Entries: 10 point defects in crystals that contain zinc. Columns: maximum atomic spin moment and distance to the site's neighbours, as calculated with PBEsol in VASP.

<table>
<tr><th>crystal</th><th>crystal structure</th><th>defect</th><th>max. spin moment of an atom (μB)</th><th>mean distance to neighbours (Å)</th></tr>
<tr><td>Mg2Zn3O5</td><td>R3m</td><td>16.7% Mn</td><td>4.29</td><td>2.012</td></tr>
<tr><td>MgZn2O3</td><td>Imm2</td><td>25% Mn</td><td>4.27</td><td>2.020</td></tr>
<tr><td>ZnCdO2</td><td>P3m1</td><td>Cu-doped, −0.75% biaxial strain in the (0001) plane, cell of 36 atoms</td><td>0.57</td><td>1.994</td></tr>
<tr><td>Zn3SO6</td><td>R3</td><td>Cu-doped, cell of 40 atoms</td><td>0.55</td><td>2.102</td></tr>
<tr><td>Li2ZnGeO4</td><td>Pc</td><td>12.5% N</td><td>0.53</td><td>1.980</td></tr>
<tr><td>ZnSnO3</td><td>R3c</td><td>Au-doped, cell of 40 atoms</td><td>0.51</td><td>2.182</td></tr>
<tr><td>Mg7ZnO8</td><td>Cmmm</td><td>7.14% Au</td><td>0.48</td><td>2.283</td></tr>
<tr><td>ZnGa2O4</td><td>spinel</td><td>Au-doped, cell of 28 atoms</td><td>0.47</td><td>2.133</td></tr>
<tr><td>ZnIn4CdO8</td><td>F-43m</td><td>12.5% N</td><td>0.42</td><td>2.158</td></tr>
<tr><td>ZnS</td><td>wurtzite</td><td>5.56% Sb</td><td>0.23</td><td>2.689</td></tr>
</table>

In most cases a larger maximum atomic spin moment comes with a smaller distance to the site's neighbours. The comparison between MgZn2O3 with 25% Mn and Li2ZnGeO4 with 12.5% N breaks the pattern. The maximum atomic spin moment is 4.27 μB for MgZn2O3 with 25% Mn and 0.53 μB for Li2ZnGeO4 with 12.5% N, but the distance to the site's neighbours of MgZn2O3 with 25% Mn, 2.020 Å, is larger than the 1.980 Å found for Li2ZnGeO4 with 12.5% N. Au-doped ZnGa2O4 and Au-doped ZnSnO3 give one more exception. Although the maximum atomic spin moment of Au-doped ZnSnO3 is larger (0.51 μB compared with 0.47 μB), the distance to the site's neighbours of Au-doped ZnSnO3 is larger: 2.182 Å compared with 2.133 Å for Au-doped ZnGa2O4. The 3 crystals that contain magnesium have a mean maximum atomic spin moment of 3.01 μB. The others average 0.47 μB.